Crystals of space group Fm-3m: minimum direct gaps

For 14 crystals of space group Fm-3m, the minimum direct gaps were calculated with WC in FLEUR MaX-R8.1 and are given in the table. All calculations use structures relaxed earlier with r2SCAN. The mean atomic mass is not a calculated result. It follows from the formula.

```
crystal     mean atomic mass (u)  minimum direct gap (eV)
Sr2HfGeO6                  52.24                      4.5
Ba2ZrSnO6                  58.06                      4.1
Sr2ZrSnO6                  48.12                      4.1
BaZr2PbO6                  62.30                      3.0
Cs2SnCl6                   66.36                      2.7
Sr2HfPbO6                  65.69                      2.6
TiSnPb2O6                  67.70                      2.6
Ba2ZrPbO6                  66.91                      2.3
Ba2TiSiO6                  44.66                      2.3
Cs2AgAsBr6                 92.80                      1.8
HfTiGe2O6                  46.76                      1.7
KYSn2O6                    46.14                      1.6
K3Sb                       59.76                      0.8
K3Bi                       81.57                      0.2
```

No clear link between mean atomic mass and minimum direct gap appears here. The 3 crystals that contain potassium have a mean minimum direct gap of 0.9 eV, the others one of 2.9 eV. Of all entries, Sr2HfGeO6 has the largest minimum direct gap, at 4.5 eV, and K3Bi the smallest, at 0.2 eV.